Calculated Debye temperature, bulk modulus, Poisson's ratio and minimum optical phonon frequency of crystals of space group Cm that contain sulfur

Each row of the table is one of 16 crystals of space group Cm that contain sulfur. The columns give the Debye temperature, bulk modulus, Poisson's ratio and minimum optical phonon frequency from PET-MAD-S 1.6 calculations. UPET was used for all of them.

| crystal | elastic Debye temperature (K) | bulk modulus (GPa) | Poisson's ratio | min. optical phonon at Γ (cm⁻¹) |
|---|---|---|---|---|
| Ge5Te4S | 214.7 | 30.0 | 0.2116 | 40.95 |
| Ge3TeSeS | 218.0 | 27.7 | 0.2208 | 68.60 |
| GeSnTeS | 184.0 | 23.6 | 0.2378 | 71.01 |
| Hf2Ti2SeS7 | 293.4 | 47.2 | 0.2403 | 63.00 |
| Sn4Se3S5 | 261.8 | 43.8 | 0.2526 | 57.90 |
| Sn4Se5S3 | 243.2 | 41.7 | 0.2543 | 55.49 |
| ZrSnSe2S2 | 249.7 | 39.6 | 0.2553 | 42.27 |
| Sn4TeSe2S5 | 243.1 | 42.1 | 0.2697 | 53.82 |
| Rb2K2Se3S3 | 176.1 | 16.2 | 0.2733 | 42.88 |
| SnPb5Se3S3 | 197.0 | 49.7 | 0.2927 | 13.77 |
| AlGaS3 | 412.1 | 77.0 | 0.2936 | 73.70 |
| Zn6Cd2SeS7 | 290.1 | 68.0 | 0.3304 | 39.93 |
| ZnHg2SeS2 | 190.0 | 56.8 | 0.3522 | 23.17 |
| Hg4Se3S | 145.1 | 47.9 | 0.3708 | 19.39 |
| Hg4TeS3 | 142.6 | 47.4 | 0.3779 | 13.83 |
| Cd2HgSeS2 | 173.9 | 54.3 | 0.3806 | 28.05 |

- The bulk modulus and the Poisson's ratio tend to go together. A higher bulk modulus mostly comes with a higher Poisson's ratio.
- Hf2Ti2SeS7 and Rb2K2Se3S3 do not fit the tendency. Hf2Ti2SeS7 has a higher bulk modulus (47.2 GPa, against 16.2 GPa for Rb2K2Se3S3). Its Poisson's ratio is lower all the same (0.2403, against 0.2733).
- Likewise, compare AlGaS3 with Hg4TeS3. The bulk modulus of AlGaS3 is 77.0 GPa, and that of Hg4TeS3 is 47.4 GPa. The higher bulk modulus belongs to AlGaS3. The Poisson's ratio of AlGaS3 is nevertheless lower, with 0.2936 against 0.3779.
- The bulk modulus of Hf2Ti2SeS7 is 47.2 GPa, and that of Hg4TeS3 is 47.4 GPa. These are close. The Poisson's ratio is not: 0.2403 for Hf2Ti2SeS7, 0.3779 for Hg4TeS3.

A caution applies here. The calculations say nothing about whether each crystal can be made. Some are known only on paper.